The table lists volume per atom and minimum direct gap for 6 crystals that contain tungsten. All values were calculated with PBE in VASP 6.6.1.

| crystal | structure | volume per atom (Å³) | minimum direct gap (eV) |
|---|---|---|---|
| WO3 | P4/ncc | 14.208 | 0.8 |
| HfWH2O6 | R-3 | 9.234 | 2.6 |
| Li2HfWS6 | R3 | 19.574 | 0.8 |
| W3TeO12 | Pmmm | 14.008 | 1.3 |
| Na2TiWO6 | R3 | 11.649 | 2.3 |
| CsLiWO4 | I-4 | 21.558 | 4.7 |

In this table, the volume per atom and the minimum direct gap show no clear relation.